# Calculated lattice parameter a and lattice parameter b of crystals of space group Ccce

The table below gives the lattice parameter a and lattice parameter b for 7 crystals of space group Ccce. All values were obtained from PET-OMat-S calculations carried out in UPET 0.3.1.

```
crystal  a (Å)  b (Å)
IrSn4     6.46  11.38
PtSb4     6.44  12.28
PdSn4     6.55  11.62
PtSn4     6.50  11.68
PtPb4     6.79  12.52
In4Au     6.53  12.21
NiSn4     6.31  11.72
```

The lattice parameter a and the lattice parameter b vary largely independently of one another in the present data. Among the crystals considered, PtPb4 has the largest lattice parameter a (6.79 Å), whereas NiSn4 has the smallest lattice parameter a (6.31 Å).